For 18 crystals that contain gadolinium, the maximum atomic spin moment and volume per atom were calculated with PBE+U in VASP and collected in the table below. The mean atomic mass came from the formula alone and needed no calculation.

```
crystal,mean atomic mass (u),max. spin moment of an atom (μB),volume per atom (Å³)
Gd4IrSn (F-43m),157,7.09,27.8
Ca4GdGa2As6 (Pbam),70,6.89,24.5
Gd5In4Co2 (Pbam),124,7.06,24.2
Gd2CdPd2 (P4/mbm),128,6.98,23.1
Gd2Ru3Sn9 (Cmcm),120,6.99,22.4
Gd3Ga8Au3 (Immm),116,6.94,19.5
Gd2V2Cr4Mo (P2_1/c),80,6.96,17.5
GdZn2In4Cu6 (Immm),87,6.94,16.9
GdCu5Sn (Pnma),85,6.92,15.9
GdCr4Al8 (I4/mmm),45,6.92,15.6
GdRh3Si7 (R-3c),60,6.88,15.4
K2GdNb5O15 (Cmmm),41,6.83,14.1
GdGa4Fe9B (I4/mcm),63,7.02,13.6
GdNi4B (P6/mmm),67,6.91,12.6
GdCo8P5 (Pmmn),56,6.91,12.1
Gd2MnNiO6 (P2_1/c),52,6.85,11.5
Gd2Co9C6 (P6/mmm),54,6.89,10.6
GdOsB4 (Pbam),65,6.86,10.4
```

Crystals with a higher mean atomic mass tended to have a larger maximum atomic spin moment as well. Not every crystal followed this tendency. GdOsB4, with a mean atomic mass of 65 u, had a higher mean atomic mass than GdCr4Al8 (45 u), yet its maximum atomic spin moment of 6.86 μB was smaller than the 6.92 μB of GdCr4Al8. The tendency did not hold for GdCu5Sn and GdGa4Fe9B either. Of the two, GdCu5Sn had the higher mean atomic mass (85 u, against 63 u for GdGa4Fe9B), and yet the maximum atomic spin moment of GdCu5Sn, 6.92 μB, was smaller than the 7.02 μB of GdGa4Fe9B. Averaged over the 3 crystals that contain tin, the maximum atomic spin moment was 7.00 μB, and over the rest 6.92 μB.